### Calculated distance to the site's neighbours and change in volume per atom of sulfur-doped crystals

For 11 sulfur-doped crystals, the table reports the distance to the site's neighbours and change in volume per atom. All entries come from SevenNet-0 calculations that we run in SevenNet 0.13.0.

| crystal | crystal structure | defect | mean distance to neighbours (Å) | change in volume (%) |
|---|---|---|---|---|
| InAs | zinc blende | S-doped, cell of 32 atoms | 2.67 | -0.13 |
| HfC | I4/mmm | S-doped, +0.5% biaxial strain in the (001) plane, cell of 32 atoms | 2.46 | 0.92 |
| ZrHfTiN3 | Imm2 | S-doped, cell of 30 atoms | 2.43 | 2.53 |
| CdO | rock salt | S-doped, cell of 32 atoms | 2.55 | 2.78 |
| Mn3O4 | I4_1/amd | S-doped, cell of 28 atoms | 2.28 | 3.17 |
| ScAlN2 | P3m1 | S-doped, cell of 36 atoms | 2.42 | 3.44 |
| Al2InN3 | Cmc2_1 | S-doped, cell of 36 atoms | 2.26 | 3.47 |
| Sc2AlInN4 | I4/mmm | S-doped, cell of 32 atoms | 2.44 | 3.59 |
| AlAgO2 | P6_3/mmc | S-doped, cell of 32 atoms | 2.31 | 3.68 |
| AlB2N3 | Imm2 | S-doped, cell of 30 atoms | 1.94 | 3.81 |
| Ge3N4 | I-43d | S-doped, cell of 28 atoms | 2.26 | 4.08 |

A larger change in volume per atom mostly goes with a smaller distance to the site's neighbours in this set. The trend does not hold for S-doped Sc2AlInN4 and S-doped Mn3O4. Although the change in volume per atom of S-doped Sc2AlInN4 is larger (3.59 % against 3.17 %), its distance to the site's neighbours is larger (2.44 Å against 2.28 Å). S-doped InAs has the largest distance to the site's neighbours in the table (2.67 Å), and S-doped AlB2N3 has the smallest distance to the site's neighbours (1.94 Å).